For 8 crystals of space group P-1, band gap and density were calculated with PBE, using CP2K. The results are tabulated below.

| crystal | band gap (eV) | density (g/cm³) |
|---|---|---|
| Zn2Al3 | 0.0 | 4.3 |
| TiWMoSnS8 | 0.0 | 4.6 |
| Ba2NaCu2AgO4 | 1.5 | 5.1 |
| AlCu | 0.0 | 5.3 |
| Zr7N4O8 | 2.7 | 5.8 |
| Pb5SeS4 | 0.4 | 7.4 |
| TaNbMo2As4 | 0.0 | 9.2 |
| WMo3 | 0.0 | 12.4 |

At the top of the density range is WMo3 with 12.4 g/cm³. At the bottom is Zn2Al3 with 4.3 g/cm³. In this set, density does not follow band gap in any clear way. Mean density: 8.7 g/cm³ for the 3 crystals that contain molybdenum, 5.6 g/cm³ for the rest.

Expect slightly large volumes from PBE, and so slightly low densities.